Below are 7 crystals with the half-Heusler structure with their Fermi velocity and density of states near the Fermi level. The values come from calculations with PBEsol, run in VASP 6.6.1. All structures had been relaxed with PBE first. That is a different method from the one used here. The mean atomic mass is not a calculated result. It follows from the formula.

| crystal | mean atomic mass (u) | mean Fermi velocity (×10⁵ m/s) | DOS within 0.2 eV of the Fermi level (states/eV per atom) |
|---|---|---|---|
| NiPdSi | 64.40 | 4.763 | 0.653 |
| NiPtSi | 93.95 | 5.496 | 0.539 |
| CoPtSi | 94.03 | 5.368 | 0.539 |
| NiSiGe | 53.14 | 7.716 | 0.342 |
| PtIrSi | 138.46 | 10.108 | 0.309 |
| MnNiAs | 62.85 | 6.430 | 0.277 |
| MnNiSb | 78.46 | 7.967 | 0.250 |

The density of states near the Fermi level is highest for NiPdSi (0.653 states/eV per atom) and lowest for MnNiSb (0.250 states/eV per atom). The Fermi velocity and the density of states near the Fermi level tend to move in opposite directions. A higher Fermi velocity mostly goes with a lower density of states near the Fermi level. NiSiGe is an exception. Its Fermi velocity is higher than that of MnNiAs (7.716 ×10⁵ m/s against 6.430 ×10⁵ m/s). But its density of states near the Fermi level is higher: 0.342 states/eV per atom against 0.277 states/eV per atom.